# Crystals that contain nickel and their elastic constant C12, elastic constant C13 and Poisson's ratio

PBEsol calculations performed in VASP 6.6.1 provide the elastic constant C12, elastic constant C13 and Poisson's ratio of the 17 crystals that contain nickel collected here.

```
crystal              C12 (GPa)  C13 (GPa)  Poisson's ratio
K2NiO2 (I4/mmm)          21.38      20.15           0.2858
NiS (P4_2/mmc)           42.28     109.09           0.4142
TlNi2S2 (I4/mmm)         49.76      42.91           0.3420
Ni3Pb2S2 (R-3m)          57.75      54.17           0.3212
Nb2Al3Ni (P6_3/mmc)      70.62     106.01           0.2244
InNi (P6/mmm)            92.56      62.43           0.2916
Hf2Ni3S2 (R-3m)         104.63     124.28           0.3354
AlNiCu (P3m1)           107.27      95.57           0.3277
HfNi2Si2 (I4/mmm)       128.67     156.96           0.3044
Al3Ni2Rh (P4/mmm)       136.02     152.54           0.2896
Ti2NiRh (P4/mmm)        155.70     169.10           0.3805
NiS (NiAs type)         156.53     116.58           0.4293
NiPdSiGe (P4mm)         161.48     127.14           0.3758
Mn2FeNi (P4/mmm)        181.89     157.63           0.3101
TaNi2Si2 (I4/mmm)       187.83     171.97           0.3306
NiIr (P4/mmm)           202.06     249.83           0.2968
FeNiPt2 (P4/mmm)        203.68     191.17           0.3088
```

Among these crystals, NiS (NiAs type) has the highest Poisson's ratio (0.4293) and Nb2Al3Ni the lowest Poisson's ratio (0.2244). Neither a rising nor a falling trend of the Poisson's ratio with the elastic constant C12 can be identified in these data. Separating the 5 crystals that contain sulfur from the others gives mean Poisson's ratios of 0.3684 and 0.3105, respectively.